# Longitudinal speed of sound, mean nearest-neighbour distance and Young's modulus across crystals that contain cadmium

I ran MACE-MPA-0+D3(BJ) calculations in MACE for 14 crystals that contain cadmium. The table gives their longitudinal speed of sound, mean nearest-neighbour distance and Young's modulus.

```
crystal       structure  longitudinal speed of sound (km/s)  mean nearest-neighbour distance (Å)  Young's modulus (GPa)
InCdAgSe3            Cm                                 3.3                                2.606                   27.5
MgZnCd2Te4           Cm                                 3.4                                2.738                   33.8
MgZnCdTe3          P3m1                                 3.5                                2.731                   36.8
AlCd2CuTe4        I-42m                                 3.5                                2.663                   39.6
CdTe             P3_221                                 3.3                                2.851                   47.2
Mg2ZnCdO4          Amm2                                 5.5                                1.991                   69.2
Zn2Be3Cd2S7         R3m                                 5.5                                2.203                   78.8
MgZnCdO3           P3m1                                 5.4                                2.011                   80.9
MgZn3CdO5           R3m                                 5.6                                1.999                   94.7
Mg4ZnCdO6            Cm                                 6.5                                1.986                  102.3
Mg2ZnCdSe2S2       C2/m                                 5.1                                2.607                  103.0
CdGe2SnO7            C2                                 5.7                                1.827                  113.7
MgGa2In2CdO8         Pm                                 5.8                                2.019                  123.3
Mg2ZnCdO4           R3m                                 6.8                                2.155                  199.2
```

The largest mean nearest-neighbour distance belongs to CdTe, with 2.851 Å. The smallest belongs to CdGe2SnO7, with 1.827 Å. Crystals with a higher longitudinal speed of sound mostly have a smaller mean nearest-neighbour distance. It is a tendency, not a strict rule. Compare Mg2ZnCdO4 (R3m) with Mg2ZnCdO4 (Amm2). Mg2ZnCdO4 (R3m) has the higher longitudinal speed of sound of the two, 6.8 km/s against 5.5 km/s. Its mean nearest-neighbour distance is still larger, 2.155 Å against 1.991 Å.